Density, density of states near the Fermi level and mean nearest-neighbour distance for a set of crystals that contain tantalum

For 10 crystals that contain tantalum, the table gives the density, density of states near the Fermi level and mean nearest-neighbour distance. These are calculated values, obtained with PBE in GPAW 26.7.0. Keep in mind that the mean atomic mass is simply worked out from the formula and is not an output of the calculations.

| crystal | structure | density (g/cm³) | DOS within 0.2 eV of the Fermi level (states/eV per atom) | mean nearest-neighbour distance (Å) | mean atomic mass (u) |
|---|---|---|---|---|---|
| Ta2Ag2P3Cl3 | Amm2 | 6.509 | 0.49 | 2.521 | 77.7 |
| TaSi2 | fluorite | 7.069 | 0.76 | 2.625 | 79.0 |
| TaAl2 | Cmmm | 8.002 | 0.46 | 2.739 | 78.3 |
| TiTaB2 | R-3m | 8.745 | 0.37 | 2.277 | 62.6 |
| ZrTaSiGe | Pmm2 | 8.819 | 0.43 | 2.677 | 93.2 |
| TaGe2Pb2C | P3m1 | 9.135 | 0.47 | 2.508 | 125.4 |
| TaNbWMoN4 | Pmm2 | 11.987 | 0.40 | 2.197 | 76.2 |
| HfTaSi | P3_212 | 11.994 | 0.70 | 2.802 | 129.2 |
| Ta3NbC4 | Pmm2 | 12.220 | 0.85 | 2.273 | 85.5 |
| TaNbW | P3m1 | 14.124 | 0.98 | 2.752 | 152.6 |

The density of states near the Fermi level spans a range from 0.37 states/eV per atom for TiTaB2 up to 0.98 states/eV per atom for TaNbW, which mark the lowest and highest values in the set. By and large, the mean atomic mass and the density of states near the Fermi level rise together here: where the mean atomic mass is higher, the density of states near the Fermi level is usually higher too. A case that breaks the pattern is ZrTaSiGe. Its mean atomic mass of 93.2 u is higher than the 77.7 u of Ta2Ag2P3Cl3, and yet its density of states near the Fermi level, at 0.43 states/eV per atom, is lower than the 0.49 states/eV per atom of Ta2Ag2P3Cl3. The mean atomic mass barely separates TaSi2 from TaAl2, 79.0 u against 78.3 u, while the density of states near the Fermi level does: 0.76 states/eV per atom for TaSi2 and 0.46 states/eV per atom for TaAl2.